Listed below are 9 crystals of space group R-3m with their elastic constant C12, shear modulus and formation energy. The values were calculated in the unnamed code at the PBEsol level.

| crystal | C12 (GPa) | shear modulus (GPa) | formation energy (eV/atom) |
|---|---|---|---|
| Ti3AlN4 | 147.6 | 197.09 | −1.7389 |
| Ga4InN5 | 134.9 | 133.84 | −0.0521 |
| Ta2CS | 108.3 | 104.05 | −0.7721 |
| AlCu | 106.0 | 45.56 | −0.1157 |
| AlAu | 100.6 | 21.47 | −0.3168 |
| AlAg | 97.3 | 26.71 | −0.0751 |
| Hf2Al3Ir | 92.5 | 99.49 | −0.6979 |
| Zn2InN | 71.0 | 38.40 | 0.1731 |
| KSbO2 | 56.1 | 38.68 | −1.2308 |

The shear modulus tended to follow the elastic constant C12. Crystals whose elastic constant C12 was higher generally showed a higher shear modulus. One counterexample was AlAu, whose elastic constant C12 of 100.6 GPa was higher than that of KSbO2, at 56.1 GPa. Its shear modulus, 21.47 GPa, was nevertheless lower than the 38.68 GPa found for KSbO2. A mean elastic constant C12 of 117.8 GPa was found for the 3 crystals that contain nitrogen, compared with 93.5 GPa for the remaining ones. Of the crystals in the table, Ti3AlN4 had the highest elastic constant C12, at 147.6 GPa, and KSbO2 the lowest, at 56.1 GPa. The elastic constant C12 showed no steady trend down the group in the series AlCu 106.0 GPa, AlAg 97.3 GPa, AlAu 100.6 GPa.